Here is a table of 11 crystals of three elements with their transverse speed of sound, elastic constant C44 and density, all calculated with PET-OMat-S in UPET.

```
crystal	structure	transverse speed of sound (km/s)	C44 (GPa)	density (g/cm³)
GaBP2	P-4m2	4.514	92	3.716
Si3PbC4	P3m1	4.633	100	5.714
AgPN2	I-42d	3.661	107	6.144
In5BN6	P31m	3.068	61	6.684
GaTlTe2	I4/mcm	1.271	10	6.763
HgAsSe2	R-3m	1.254	6	7.544
FeCoNi2	P4mm	2.886	98	8.749
TiTaSi	P3_212	3.086	71	8.866
GdCo3Ni2	P6/mmm	2.538	59	9.052
Ta4Nb3C7	R3m	3.865	206	11.390
AgRhRu2	P3m1	2.825	61	11.597
```

The elastic constant C44 is highest for Ta4Nb3C7, with 206 GPa, and lowest for HgAsSe2, with 6 GPa. On the whole, the elastic constant C44 rises along with the transverse speed of sound: where the transverse speed of sound is higher, the elastic constant C44 is usually higher too. An example that does not fit is GaBP2 against AgPN2: 4.514 km/s against 3.661 km/s in transverse speed of sound, but 92 GPa against 107 GPa in elastic constant C44, so the elastic constant C44 of GaBP2 is lower.